We calculated the band gaps of 8 crystals of space group I4_1/a at the r2SCAN level with VASP. The values are listed in the table below. Structural relaxation had been carried out with PBEsol before the present calculations. The mean atomic mass requires no calculation, being determined by the composition of each crystal.

| crystal | mean atomic mass (u) | band gap (eV) |
|---|---|---|
| In4Au | 131.25 | 0.0 |
| In4Ag | 113.43 | 0.0 |
| BiAsSe4 | 99.96 | 0.0 |
| NbO2 | 41.63 | 0.4 |
| MoPbO4 | 61.19 | 2.8 |
| LuVO4 | 48.32 | 2.9 |
| CaMoO4 | 33.34 | 3.8 |
| BaMoO4 | 49.55 | 4.4 |

Averaged over the 3 crystals that contain molybdenum, the band gap is 3.7 eV. For the other crystals the average is 0.7 eV. In most cases, a crystal whose band gap is larger has a mean atomic mass that is lower. BaMoO4 and NbO2 provide a counterexample. The band gap of BaMoO4 is larger (4.4 eV against 0.4 eV), but the mean atomic mass of BaMoO4 is higher (49.55 u against 41.63 u).